Density, mean nearest-neighbour distance and formation energy for a set of crystals that contain niobium

This table contains density, mean nearest-neighbour distance and formation energy of 10 crystals that contain niobium. The values come from r2SCAN calculations run in VASP. Mean atomic masses are derived from the formulas, not from the calculations.

```
crystal	structure	density (g/cm³)	mean nearest-neighbour distance (Å)	formation energy (eV/atom)	mean atomic mass (u)
NbReW	Cmme	15.90	2.71	-0.088	154
Nb2CrMo3	R-3m	8.93	2.69	0.129	88
Ta3Nb5P8	P3m1	8.18	2.54	-1.061	78
NbCu3Se4	I-42m	5.71	2.41	-0.463	75
Zr3NbN4	Imma	7.48	2.25	-1.774	53
HfTaNbN3	I4mm	12.35	2.17	-1.418	82
Ti4NbC2N3	R3m	5.80	2.14	-1.502	35
Ti2NbN3	I4/mmm	6.40	2.11	-1.697	38
Nb2Cr2CN	P4mm	7.74	2.07	-0.570	53
TiTaNb2O8	Pm	6.52	1.97	-2.967	45
```

The data show a tendency for density to increase with mean atomic mass: entries with a higher mean atomic mass mostly have a higher density. NbCu3Se4 and TiTaNb2O8 do not follow this tendency. NbCu3Se4 has the higher mean atomic mass (75 u against 45 u), but its density is lower (5.71 g/cm³ against 6.52 g/cm³). Its heavier atoms would make NbCu3Se4 denser than TiTaNb2O8 if both packed equally tightly. They do not: the volume per atom of NbCu3Se4 is 21.79 Å³, that of TiTaNb2O8 11.52 Å³, and this is what makes NbCu3Se4 the less dense crystal.